**On the formation energy and mean nearest-neighbour distance of crystals of space group P3m1**

For 9 crystals of space group P3m1, the formation energy and mean nearest-neighbour distance were calculated with rev-vdW-DF2 using VASP, and the results are given in the following table. The mean atomic mass given in the table was not a result of the calculations but followed from the chemical formula.

| crystal | formation energy (eV/atom) | mean atomic mass (u) | mean nearest-neighbour distance (Å) |
|---|---|---|---|
| Ga2B4PN5 | -0.477 | 23.6 | 1.7397 |
| VSi2SnC2 | 0.230 | 41.6 | 2.0516 |
| SnSO | -0.914 | 55.6 | 2.3103 |
| GaInAsCl | -0.247 | 73.7 | 2.6505 |
| TiSn4Se8S2 | -0.518 | 81.2 | 2.6706 |
| Ta4WN4Cl4 | -0.529 | 85.0 | 2.2147 |
| PtSiSnC | 0.125 | 88.5 | 2.1484 |
| AlGa3In2Sb6 | -0.078 | 99.7 | 2.7112 |
| TaGe2Sb | 0.352 | 112.0 | 2.6849 |

The largest mean nearest-neighbour distance in the table was that of AlGa3In2Sb6 (2.7112 Å), and the smallest was that of Ga2B4PN5 (1.7397 Å). Crystals with a larger mean nearest-neighbour distance tended to have a higher mean atomic mass as well. Compared with PtSiSnC, GaInAsCl had a larger mean nearest-neighbour distance, 2.6505 Å against 2.1484 Å, and yet a lower mean atomic mass, 73.7 u against 88.5 u, contrary to the tendency. With almost the same mean nearest-neighbour distance (2.6505 Å against 2.6849 Å), GaInAsCl and TaGe2Sb still differed markedly in mean atomic mass (73.7 u against 112.0 u).